# Crystals of space group P3m1, elastic constant C11, elastic constant C44 and volume per atom

The table below holds the elastic constant C11, elastic constant C44 and volume per atom for 20 crystals of space group P3m1. All values are computed with SevenNet-l3i5 in SevenNet.

```json
[
  {"crystal": "CsRbGeF6", "C11 (GPa)": 37, "C44 (GPa)": 6.1, "volume per atom (Å³)": 18.9},
  {"crystal": "In3Ni2Cu3Pd4", "C11 (GPa)": 170, "C44 (GPa)": 7.2, "volume per atom (Å³)": 15.1},
  {"crystal": "Cd4Hg2TeSe5", "C11 (GPa)": 58, "C44 (GPa)": 10.8, "volume per atom (Å³)": 31.3},
  {"crystal": "CdPbTe2", "C11 (GPa)": 35, "C44 (GPa)": 0.3, "volume per atom (Å³)": 42.0},
  {"crystal": "GaInN2", "C11 (GPa)": 228, "C44 (GPa)": 55.4, "volume per atom (Å³)": 13.9},
  {"crystal": "Si2GeSnC2", "C11 (GPa)": 179, "C44 (GPa)": 20.6, "volume per atom (Å³)": 15.6},
  {"crystal": "ZrHfTiN3", "C11 (GPa)": 399, "C44 (GPa)": 149.3, "volume per atom (Å³)": 11.2},
  {"crystal": "HfGe3Sn4", "C11 (GPa)": 64, "C44 (GPa)": 5.1, "volume per atom (Å³)": 29.9},
  {"crystal": "In2TlP3", "C11 (GPa)": 99, "C44 (GPa)": 28.5, "volume per atom (Å³)": 26.9},
  {"crystal": "Hg3SeS2", "C11 (GPa)": 65, "C44 (GPa)": 11.3, "volume per atom (Å³)": 28.3},
  {"crystal": "ZrHfSiN3", "C11 (GPa)": 353, "C44 (GPa)": 109.8, "volume per atom (Å³)": 10.6},
  {"crystal": "Si7Sn9", "C11 (GPa)": 75, "C44 (GPa)": 15.1, "volume per atom (Å³)": 28.7},
  {"crystal": "Ni3Cu3Se5S", "C11 (GPa)": 90, "C44 (GPa)": 6.7, "volume per atom (Å³)": 18.5},
  {"crystal": "Ti2NbP2C", "C11 (GPa)": 238, "C44 (GPa)": 102.6, "volume per atom (Å³)": 13.8},
  {"crystal": "Cu2AgSn2", "C11 (GPa)": 88, "C44 (GPa)": 13.0, "volume per atom (Å³)": 19.1},
  {"crystal": "Mg2SeS", "C11 (GPa)": 76, "C44 (GPa)": 15.8, "volume per atom (Å³)": 25.0},
  {"crystal": "TiNbCo8Mo2", "C11 (GPa)": 356, "C44 (GPa)": 51.2, "volume per atom (Å³)": 12.3},
  {"crystal": "ZrTaNb2N4", "C11 (GPa)": 516, "C44 (GPa)": 146.9, "volume per atom (Å³)": 11.2},
  {"crystal": "Al3SbAsP", "C11 (GPa)": 102, "C44 (GPa)": 25.8, "volume per atom (Å³)": 24.6},
  {"crystal": "Ti3Nb3Si2C4", "C11 (GPa)": 326, "C44 (GPa)": 113.5, "volume per atom (Å³)": 12.7}
]
```

The volume per atom ranges from 10.6 Å³ for ZrHfSiN3 up to 42.0 Å³ for CdPbTe2. Most crystals with a higher elastic constant C11 come out with a smaller volume per atom. This does not hold for In2TlP3 and CsRbGeF6: In2TlP3 has the higher elastic constant C11 of the two, 99 GPa against 37 GPa, and still the larger volume per atom, 26.9 Å³ against 18.9 Å³.